Listed below are 8 point defects in crystals that contain aluminium with their gap between filled and empty levels and maximum atomic spin moment, as obtained from PBE+D4 calculations in CP2K 2026.2. Prior to these calculations, all structures were relaxed with PBEsol.

| crystal | crystal structure | defect | gap between filled and empty levels (eV) | max. spin moment of an atom (μB) |
|---|---|---|---|---|
| Al3InO6 | R3 | Al vacancy (site 3 of 3), cell of 39 atoms | 0.0 | 0.402 |
| AlGaIn2O6 | R3 | In vacancy (site 1 of 2), cell of 39 atoms | 0.0 | 0.540 |
| Al2PN | P3m1 | P vacancy, cell of 35 atoms | 0.0 | 0.542 |
| AlSb | zinc blende | Al-on-Sb antisite, cell of 32 atoms | 0.0 | 0.000 |
| GaAlN2 | P3m1 | Al vacancy, cell of 35 atoms | 0.3 | 0.731 |
| AlN | wurtzite | C-doped, +0.75% biaxial strain in the (0001) plane, cell of 36 atoms | 0.3 | 0.577 |
| Al2O3 | R-3 | P-doped, cell of 40 atoms | 0.8 | 0.750 |
| LiAlO2 | R-3m | H interstitial, cell of 29 atoms | 1.7 | 0.850 |

For most crystals in the table, a larger maximum atomic spin moment is accompanied by a larger gap between filled and empty levels. The maximum atomic spin moment ranges from 0.000 μB for the Al-on-Sb antisite in AlSb to 0.850 μB for the H interstitial in LiAlO2.